Calculations with PBEsol in VASP gave the ionisation energy and minimum direct gap of 7 films with (001) faces, which are listed here. Structural relaxation preceded these calculations and was carried out with r2SCAN.

```
crystal      crystal structure    film  ionisation energy (eV)  minimum direct gap (eV)
InAs(001)                 Pa-3  11.3 Å                     4.8                    0.349
HfSe2(001)              P2_1/c  13.2 Å                     5.4                    1.064
BiS2(001)                 C2/m  22.0 Å                     5.0                    1.352
Ag4WO4(001)             I4/mmm   9.7 Å                     5.3                    1.400
SiGeO4(001)               P2/c   9.3 Å                     7.4                    3.407
RbF(001)             rock salt  11.5 Å                     5.7                    5.022
NaBF4(001)                Cmcm  13.8 Å                     9.2                    8.183
```

At 9.2 eV, the ionisation energy of NaBF4(001) is the highest in the set. That of InAs(001), 4.8 eV, is the lowest. In most cases, a larger minimum direct gap goes with a higher ionisation energy. The tendency does not hold for BiS2(001) and HfSe2(001). The minimum direct gap of BiS2(001) is larger, 1.352 eV against 1.064 eV, but its ionisation energy, 5.0 eV, is lower than that of HfSe2(001), 5.4 eV.